Here we summarize HSE06@PBE calculations in GPAW of the minimum direct gaps for 18 crystals that contain indium. Structure relaxation had been done separately, with PBEsol. Only the mean atomic mass is not a calculated result. It is obtained from the chemical formula.

| crystal | mean atomic mass (u) | minimum direct gap (eV) |
|---|---|---|
| Al2GaIn2Sb5 (Imm2) | 96.2 | 1.0 |
| Ga2In3N5 (Cm) | 55.4 | 1.1 |
| In2Se3 (P6_1) | 93.3 | 1.8 |
| Sr2NbInO6 (P4/mmm) | 47.9 | 3.8 |
| InP (wurtzite) | 72.9 | 1.4 |
| Al2GaInP4 (Amm2) | 45.3 | 2.2 |
| YGaInN3 (C2/m) | 52.6 | 1.9 |
| AlInBN3 (P2_1) | 32.4 | 3.8 |
| InBO3 (R-3c) | 34.7 | 5.2 |
| NbInSn2O6 (P4/mmm) | 54.1 | 2.7 |
| AlIn3N4 (C2/m) | 53.4 | 2.4 |
| AlInS3 (P6_3/mmc) | 47.6 | 2.2 |
| In6AsP5 (Cm) | 76.6 | 1.2 |
| Al5Ga2InAs6P2 (Pm) | 56.3 | 1.9 |
| AlGa2InSb4 (Pm) | 96.0 | 0.9 |
| Ba2InSbS5 (Cmc2_1) | 74.6 | 2.5 |
| InAgO2 (R-3m) | 63.7 | 2.5 |
| AlIn5N6 (Cm) | 57.1 | 1.1 |

The minimum direct gap is largest for InBO3, with 5.2 eV, and smallest for AlGa2InSb4, with 0.9 eV. On the whole, a larger minimum direct gap goes with a lower mean atomic mass, but not in every case. Compare Ba2InSbS5 and Ga2In3N5. The minimum direct gap is larger for Ba2InSbS5 (2.5 eV against 1.1 eV), but the mean atomic mass of Ba2InSbS5 is higher (74.6 u against 55.4 u), contrary to the trend. Taking only the 4 crystals that contain oxygen, the mean minimum direct gap is 3.5 eV. The remaining crystals average 1.8 eV.